For 11 crystals of space group Pnma I computed the longitudinal speeds of sound with MACE-MPA-0. The calculations were carried out in MACE 0.3.16, and the table summarizes the results. The mean atomic mass is given for reference and comes from the chemical formula, not from any calculation.

| crystal | longitudinal speed of sound (km/s) | mean atomic mass (u) |
|---|---|---|
| CsBaBr3 | 2.239 | 101.99 |
| TlAgTe | 2.256 | 146.62 |
| TlAgS | 2.297 | 114.77 |
| TlSbS3 | 2.323 | 84.46 |
| MnAsS | 3.062 | 53.97 |
| SrH2 | 4.405 | 29.88 |
| ZrGeO3 | 5.989 | 42.37 |
| MgCuP | 5.996 | 39.61 |
| MgHfO3 | 6.384 | 50.16 |
| Li2MgP | 6.504 | 17.29 |
| Sc2O3 | 7.173 | 27.58 |

I find the highest longitudinal speed of sound for Sc2O3 (7.173 km/s) and the lowest longitudinal speed of sound for CsBaBr3 (2.239 km/s). The longitudinal speed of sound and the mean atomic mass broadly run against each other in this table. A higher longitudinal speed of sound usually comes with a lower mean atomic mass. An exception is MgHfO3: its longitudinal speed of sound of 6.384 km/s is higher than that of SrH2 (4.405 km/s), but its mean atomic mass is higher, 50.16 u compared with 29.88 u. The 3 crystals that contain thallium have a mean longitudinal speed of sound of 2.292 km/s, compared with 5.219 km/s for the remaining ones.